The table below lists the band gap and effective electron mass of 8 crystals of three elements, calculated with LDA in SIESTA. All calculations start from structures previously relaxed with r2SCAN. The mean atomic mass is not a calculated result. It follows directly from the chemical formula.

```
crystal          band gap (eV)  electron mass (mₑ)  mean atomic mass (u)
Cs2MnSe2 (Ibam)            1.0               7.620                  95.7
Cs2MnS2 (Ibam)             0.9               5.657                  77.0
Li3SbS4 (I-43m)            1.7               0.965                  33.9
Zn5PbSe6 (P3m1)            0.5               0.807                  84.0
Ba2NF (P-3m1)              1.5               0.612                  76.9
Y2Hf2O7 (C2/m)             4.3               0.476                  58.8
Na3LiO2 (Pn-3m)            2.5               0.367                  18.0
Al5SbAs4 (Imm2)            0.9               0.320                  55.6
```

On the whole, the larger the effective electron mass, the higher the mean atomic mass. The rule does not hold for every pair. Although Li3SbS4 has the larger effective electron mass (0.965 mₑ, compared with 0.612 mₑ for Ba2NF), its mean atomic mass of 33.9 u is lower than the 76.9 u of Ba2NF.